A table of minimum direct gaps for crystals that contain phosphorus

For 8 crystals that contain phosphorus, the table gives the minimum direct gaps calculated with LDA in CP2K. A note on structures. These were relaxed with PBE before the calculations here. The mean atomic mass is not a calculated result. It follows directly from the formula.

| crystal | structure | mean atomic mass (u) | minimum direct gap (eV) |
|---|---|---|---|
| Ga2AsP | Cm | 61.3 | 0.56 |
| Ga5In2P7 | R3m | 56.8 | 0.54 |
| Al2SbP | R3m | 51.7 | 0.20 |
| Al4As3P | Cm | 45.5 | 1.79 |
| CuP2 | P2_1/c | 41.8 | 0.82 |
| Al2Ga3P5 | I-4m2 | 41.8 | 1.44 |
| BP | wurtzite | 20.9 | 2.76 |
| AlPO4 | P3_121 | 20.3 | 5.36 |

Which crystal has the largest minimum direct gap? It is AlPO4, at 5.36 eV. The smallest belongs to Al2SbP, at 0.20 eV. The minimum direct gap and the mean atomic mass tend to move in opposite directions in this table. A crystal with a larger minimum direct gap will most often have a lower mean atomic mass. A few may break the pattern. The trend does not hold for every pair. Compare Ga2AsP with Al2SbP. The minimum direct gap of Ga2AsP is 0.56 eV, that of Al2SbP is 0.20 eV. But the mean atomic mass of Ga2AsP is higher, at 61.3 u against 51.7 u.